We calculated the densities of states near the Fermi level of 13 crystals that contain titanium with r2SCAN, using the unnamed code, and collected the results in the table below. Before these calculations, all structures were relaxed with PBEsol. The mean atomic mass in the table comes straight from the formula, not from the calculations.

```
crystal             DOS within 0.2 eV of the Fermi level (states/eV per atom)  mean atomic mass (u)
TiNbSi4 (F222)                                                           0.24                  42.2
HfTi3N4 (C2/m)                                                           0.39                  47.3
Sr2TiTaO6 (P4/mmm)                                                       0.21                  50.0
TiTaSi4 (F222)                                                           0.24                  56.9
TiSiGe (Fdd2)                                                            0.34                  49.5
ZrTiSi4 (F222)                                                           0.32                  41.9
Ti4HgPbC2 (P-6m2)                                                        0.35                  77.9
Ti2CN (Pmmn)                                                             0.28                  30.4
TiH2 (fluorite)                                                          0.54                  16.6
TiAlCoRh (P4mm)                                                          0.58                  59.2
ZrHf2TiSi4 (Pm)                                                          0.23                  76.1
TiIrSi2 (Pmn2_1)                                                         0.46                  74.1
Hf2Ti2NbN5 (Imm2)                                                        0.42                  61.6
```

Comparing the mean atomic mass with the density of states near the Fermi level across the table shows no clear pattern. For the density of states near the Fermi level, the range runs from 0.21 states/eV per atom for Sr2TiTaO6 up to 0.58 states/eV per atom for TiAlCoRh.